### The density of states near the Fermi level and work function of films that contain antimony, calculated

The table gives density of states near the Fermi level and work function for 13 films that contain antimony, calculated with LDA in GPAW 26.7.0. Before these calculations, each structure was relaxed using PBEsol.

\begin{tabular}{lrrrr}
\hline
crystal & crystal structure & film & DOS within 0.2 eV of the Fermi level (states/eV per atom) & work function (eV) \\
\hline
Cu6SnSb(0001) & – & 8 Å, Sb at the surface & 0.37 & 4.679 \\
InAu2Sb(100) & Pmmn & 8.7 Å & 0.33 & 4.571 \\
Sc2Sb(101) & – & 7 Å, Sc at the surface & 1.32 & 2.896 \\
TiMnFe2Sb2(110) & – & 8 Å, Mn at the surface & 0.96 & 4.640 \\
NiSi2SbP2(010) & – & 11 Å, Sb at the surface & 0.43 & 4.733 \\
BaRu2SbAs(101) & – & 8 Å, Sb at the surface & 1.01 & 4.619 \\
CuAuSb(010) & Pmm2 & 14.7 Å & 0.36 & 4.797 \\
Ga4Au3Sb2(111) & – & 10 Å, Sb at the surface & 0.34 & 4.408 \\
Os3Bi2Sb4(100) & – & 9 Å, Bi at the surface & 0.72 & 4.620 \\
LuScSb(101) & – & 7 Å, Lu at the surface & 1.68 & 3.369 \\
Pb3Sb2(0001) & – & 15 Å, Sb at the surface & 0.63 & 4.745 \\
AlIn2Sb2N(100) & I-4m2 & 8.2 Å & 0.17 & 4.423 \\
InSb(100) & I-4m2 & 5.8 Å & 0.39 & 4.534 \\
\hline
\end{tabular}

The density of states near the Fermi level and the work function appear unrelated across this table. Taking the 3 crystals that contain indium, the density of states near the Fermi level averages 0.30 states/eV per atom, against 0.78 states/eV per atom for the remainder. LuScSb(101) has the highest density of states near the Fermi level in the table, at 1.68 states/eV per atom, and AlIn2Sb2N(100) the lowest, at 0.17 states/eV per atom.